The table gives calculated values of the defect formation energy and outward shift of the neighbours for 8 point defects in crystals that contain oxygen. The calculations were done in MACE with MACE-MPA-0.

| crystal | crystal structure | defect | defect formation energy (eV) | mean outward shift of neighbours (Å) |
|---|---|---|---|---|
| CdTiO3 | Imma | Ti vacancy, cell of 39 atoms | 14.22 | 0.1 |
| Li2TaNbO6 | R3 | Li vacancy (site 1 of 2), cell of 39 atoms | 3.78 | 0.1 |
| Mg2SiGeO6 | R3 | Ge-on-Si antisite, cell of 40 atoms | 2.94 | 0.1 |
| MgZn7O8 | Pm | O vacancy (site 2 of 8), cell of 31 atoms | 4.77 | -0.2 |
| AlGaCu2O4 | P-3m1 | Ga-on-Al antisite, cell of 32 atoms | 3.02 | 0.1 |
| MgZnO2 | Amm2 | O vacancy (site 1 of 6), cell of 23 atoms | 5.56 | -0.1 |
| Al2O3 | R-3 | O vacancy, cell of 39 atoms | 7.68 | 0.0 |
| CaIrO3 | Cmcm | O vacancy (5-fold site), cell of 29 atoms | 3.48 | -0.1 |

The defect formation energy and the outward shift of the neighbours do not seem to be related in any clear way for these crystals. Looking at the defect formation energy, the two ends of the range are the Ti vacancy in CdTiO3 with 14.22 eV and the Ge-on-Si antisite in Mg2SiGeO6 with 2.94 eV. All defects considered here are neutral. Their energies refer to atoms exchanged with the pure elements.